The following 10 films that contain tungsten are shown with mean nearest-neighbour distance and surface energy. The calculations used PBEsol and were run in GPAW.

```json
[
  {"crystal": "Rb2WCl6(111)", "crystal structure": "Fm-3m", "film": "22.7 Å", "mean nearest-neighbour distance (Å)": 2.602, "surface energy (J/m²)": 0.08},
  {"crystal": "WN(10-10)", "crystal structure": "wurtzite", "film": "5.0 Å", "mean nearest-neighbour distance (Å)": 1.906, "surface energy (J/m²)": 1.41},
  {"crystal": "NbWGe4(100)", "crystal structure": "C2/m", "film": "12.5 Å", "mean nearest-neighbour distance (Å)": 2.678, "surface energy (J/m²)": 1.65},
  {"crystal": "WP2(100)", "crystal structure": "C2/m", "film": "7.4 Å", "mean nearest-neighbour distance (Å)": 2.415, "surface energy (J/m²)": 1.81},
  {"crystal": "NbAl6W(010)", "crystal structure": "C2/m", "film": "9.7 Å", "mean nearest-neighbour distance (Å)": 2.656, "surface energy (J/m²)": 1.93},
  {"crystal": "WSiGe(010)", "crystal structure": "Cm", "film": "6.9 Å", "mean nearest-neighbour distance (Å)": 2.545, "surface energy (J/m²)": 2.21},
  {"crystal": "NbWSi4(100)", "crystal structure": "Cmmm", "film": "4.6 Å", "mean nearest-neighbour distance (Å)": 2.514, "surface energy (J/m²)": 2.28},
  {"crystal": "WP(11-20)", "crystal structure": "WC type", "film": "8.0 Å", "mean nearest-neighbour distance (Å)": 2.416, "surface energy (J/m²)": 2.68},
  {"crystal": "WMo(010)", "crystal structure": "Cmmm", "film": "11.1 Å", "mean nearest-neighbour distance (Å)": 2.661, "surface energy (J/m²)": 3.33},
  {"crystal": "WMoC(11-20)", "crystal structure": "P3m1", "film": "4.6 Å", "mean nearest-neighbour distance (Å)": 2.049, "surface energy (J/m²)": 3.51}
]
```

Of these crystals, WMoC(11-20) has the highest surface energy, at 3.51 J/m². Rb2WCl6(111) has the lowest surface energy, at 0.08 J/m². The mean nearest-neighbour distance and the surface energy show no clear relation here. For mean nearest-neighbour distance, NbAl6W(010) and WMo(010) are close, at 2.656 Å and 2.661 Å. For surface energy they are far apart, at 1.93 J/m² and 3.33 J/m².